This table gathers calculated lattice parameter c, volume per atom and density for 9 crystals of space group Cmmm that contain chlorine. The calculations were done in Quantum ESPRESSO 7.5 with PBE. The mean atomic mass simply follows from each formula and does not come from the calculations.

| crystal | c (Å) | volume per atom (Å³) | density (g/cm³) | mean atomic mass (u) |
|---|---|---|---|---|
| TaBiN2Cl2 | 3.21 | 19.2 | 7.04 | 81.5 |
| BiSbN2Cl2 | 3.27 | 20.4 | 5.83 | 71.6 |
| NbBiN2Cl2 | 3.20 | 19.2 | 5.76 | 66.8 |
| Ba2Cl2O | 3.69 | 28.9 | 4.16 | 72.3 |
| Cs4Br3Cl | 4.34 | 40.9 | 4.09 | 100.9 |
| Sr2Cl2O | 3.49 | 24.6 | 3.54 | 52.4 |
| MnNiCl4 | 3.62 | 20.7 | 3.41 | 42.6 |
| MgZnCl4 | 3.66 | 22.2 | 2.88 | 38.6 |
| LiFeCl4 | 3.58 | 22.9 | 2.47 | 34.1 |

Averaged over the 3 crystals that contain bismuth, the volume per atom is 19.6 Å³. For the rest it is 26.7 Å³. Crystals with a larger volume per atom mostly have a larger lattice parameter c as well. Sr2Cl2O and MnNiCl4 go against this. Although Sr2Cl2O has the larger volume per atom of the two, 24.6 Å³ against 20.7 Å³, its lattice parameter c is smaller, 3.49 Å against 3.62 Å.

As is typical for PBE, the calculated volumes are expected to be a little too large, and the densities a little too low. Calculations of this kind do not show whether all of these crystals can actually be made, and some of them exist only on paper.